A survey of band gap, shear modulus and longitudinal speed of sound in crystals of space group R-3m

Below, 11 crystals of space group R-3m are compared by their band gap, shear modulus and longitudinal speed of sound, each calculated with PBEsol as implemented in the unnamed code.

| crystal | band gap (eV) | shear modulus (GPa) | longitudinal speed of sound (km/s) |
|---|---|---|---|
| ZrTaC2 | 0.00 | 206 | 7.338 |
| LiCuO2 | 0.29 | 71 | 6.665 |
| YGaN2 | 1.44 | 46 | 6.149 |
| Sc2AsSe | 0.00 | 57 | 5.691 |
| ScAuO2 | 1.79 | 44 | 4.991 |
| Ni3Sn2P2 | 0.00 | 42 | 4.825 |
| SrNiF6 | 1.34 | 24 | 4.525 |
| In2AsP | 0.00 | 32 | 4.309 |
| LiAsSe2 | 0.80 | 32 | 4.273 |
| SiSn4 | 0.00 | 24 | 3.880 |
| SnPb6Te7 | 0.51 | 28 | 3.190 |

No obvious connection between the shear modulus and the band gap emerges from these values.

With PBEsol, calculated band gaps tend to be smaller than those found by measurement.